For 9 crystals that contain tungsten, the table gives the density, mean nearest-neighbour distance and formation energy as calculated with PBE. The calculations were run in the unnamed code. The mean atomic mass in the table is not a result of the calculations. It follows directly from the chemical formula.

```
crystal            density (g/cm³)  mean nearest-neighbour distance (Å)  formation energy (eV/atom)  mean atomic mass (u)
W2MoS9 (Cmmm)                  3.7                                 2.34                       -0.06                  62.7
WMoSe6 (Cmmm)                  4.8                                 2.47                        0.12                  94.2
WSnO5 (I4mm)                   4.8                                 1.87                       -1.71                  54.6
TiRuW2O8 (Pm)                  8.0                                 1.94                       -1.95                  53.7
HfTiW2O8 (Cmm2)                8.6                                 1.98                       -2.46                  60.2
NbCr2WN2 (P4/nmm)             10.3                                 2.07                       -0.45                  68.1
HfVWC3 (P-3m1)                11.7                                 2.17                       -0.42                  74.9
AlW2N (P6_3/mmc)              13.1                                 2.34                       -0.01                 102.2
CrW4MoN6 (P1)                 13.3                                 2.13                       -0.22                  80.6
```

The two ends of the mean nearest-neighbour distance column are WMoSe6, whose value of 2.47 Å is the largest, and WSnO5, whose value of 1.87 Å is the smallest. In this table, a higher formation energy mostly goes along with a larger mean nearest-neighbour distance. This does not hold for WSnO5 and HfTiW2O8. Although WSnO5 has the higher formation energy of the two (-1.71 eV/atom against -2.46 eV/atom), its mean nearest-neighbour distance is smaller, at 1.87 Å against 1.98 Å.